# Crystals that contain titanium, calculated formation energy and bulk modulus

In the table, 17 crystals that contain titanium are given with their formation energy and bulk modulus, which were obtained from PBEsol calculations in the unnamed plane-wave code.

| crystal | formation energy (eV/atom) | bulk modulus (GPa) |
|---|---|---|
| Ba2TiPbO6 (Amm2) | -2.47 | 111.4 |
| Ti2InB (P6_3/mmc) | -0.41 | 112.8 |
| TiTa2Al9 (Fmmm) | -0.36 | 130.1 |
| TiNbAl2 (I-4m2) | -0.33 | 135.7 |
| HfTiSi4 (F222) | -0.62 | 148.0 |
| TiNbSi3Ge (C2) | -0.61 | 162.7 |
| TiAlWC (P-3m1) | -0.43 | 172.7 |
| BaSr2Ti3O9 (P-3m1) | -3.24 | 184.0 |
| TiWSi4 (F222) | -0.54 | 187.8 |
| TiNbWSi6 (P2) | -0.59 | 190.8 |
| TiTaMo (P3m1) | -0.09 | 193.5 |
| Ti6Co2NiW3 (Cmmm) | -0.21 | 193.6 |
| TiTaSi2C4 (P3m1) | -0.07 | 200.3 |
| ZrTiGe2O8 (Immm) | -2.47 | 219.6 |
| TiTa2N (P4/nmm) | -0.87 | 222.1 |
| TiAlC2 (P4/mmm) | -0.10 | 226.2 |
| TiV2C (Cmcm) | -0.44 | 230.2 |

Of all crystals in the table, Ba2TiPbO6 has the lowest bulk modulus (111.4 GPa) and TiV2C the highest (230.2 GPa). The bulk modulus cannot be told from the formation energy here, since no clear relation between the two is found. The mean bulk modulus is 207.3 GPa for the 4 crystals that contain carbon and 168.6 GPa for all others.